**Computed effective electron mass and band gap of crystals that contain magnesium**

The table below covers 8 crystals that contain magnesium. Its columns give the effective electron mass and band gap. None of these values was measured. They come from r2SCAN calculations in VASP. The geometry of each crystal was relaxed earlier, using PBE. The column for mean atomic mass needs no calculation. The formula gives it directly.

```
crystal       structure  electron mass (mₑ)  mean atomic mass (u)  band gap (eV)
MgZnCd6Se5S3         Cm                0.13                  78.4          1.318
MgCdPb2O6            R3                0.16                  64.7          0.685
Mg2HfTiO6        P4/mmm                0.32                  37.1          1.273
Mg2HfTiO6         Fm-3m                0.32                  37.1          1.843
MgZn4O5             R3m                0.22                  36.6          1.372
Mg2Ga2O5         P2_1/m                0.35                  29.8          3.071
Mg4NbAlO8           I-4                5.14                  24.7          4.112
Mg4ZnO5          I4/mmm                0.37                  24.3          3.280
```

The band gap and the mean atomic mass mostly move in opposite directions here. Where the band gap is larger, the mean atomic mass is usually lower. Compare MgZnCd6Se5S3 with MgCdPb2O6. The band gap is 1.318 eV for MgZnCd6Se5S3 and 0.685 eV for MgCdPb2O6. By the tendency, you would expect the opposite of what we find: the mean atomic mass of MgZnCd6Se5S3 is higher, 78.4 u against 64.7 u. The largest band gap belongs to Mg4NbAlO8 (4.112 eV). The smallest band gap belongs to MgCdPb2O6 (0.685 eV).